# Crystals of three elements: calculated lattice thermal conductivity at 300 K and volume per atom

The following table summarizes the lattice thermal conductivity at 300 K and volume per atom of 14 crystals of three elements, as calculated with the unnamed code at the PBEsol level.

| crystal | structure | lattice thermal conductivity at 300 K (W/(m K)) | volume per atom (Å³) |
|---|---|---|---|
| Hg3Se2S | P3m1 | 0.70 | 27.67 |
| RbInTe2 | I4/mcm | 1.03 | 35.28 |
| SnPb6Te7 | R-3m | 1.74 | 33.09 |
| Cd4Te3Se | P-4m2 | 4.58 | 32.57 |
| ZnCdTe2 | Pmc2_1 | 5.42 | 30.90 |
| ScTaO4 | P2/c | 8.43 | 11.54 |
| InCuTe2 | I-42d | 8.51 | 29.56 |
| Al2In3Sb5 | I-4m2 | 8.76 | 32.33 |
| Ga4In3Sb7 | R3m | 8.91 | 31.18 |
| Cu2GeS3 | Imm2 | 9.48 | 17.95 |
| Ga6SbP5 | P3m1 | 22.48 | 21.38 |
| HfSn3O8 | Cmmm | 24.43 | 12.28 |
| Al2PN | Pmn2_1 | 28.65 | 14.57 |
| AlGa4N5 | I-4m2 | 108.61 | 11.19 |

The lattice thermal conductivity at 300 K ranges from 0.70 W/(m K) for Hg3Se2S to 108.61 W/(m K) for AlGa4N5. A larger volume per atom is generally accompanied by a lower lattice thermal conductivity at 300 K, although the trend is not strict. Contrary to this tendency, Al2In3Sb5 has a larger volume per atom than Hg3Se2S (32.33 Å³ against 27.67 Å³), while its lattice thermal conductivity at 300 K is higher (8.76 W/(m K) against 0.70 W/(m K)). Averaged over the 3 crystals that contain aluminium, the lattice thermal conductivity at 300 K is 48.67 W/(m K). For the rest of the table, the average is 8.70 W/(m K).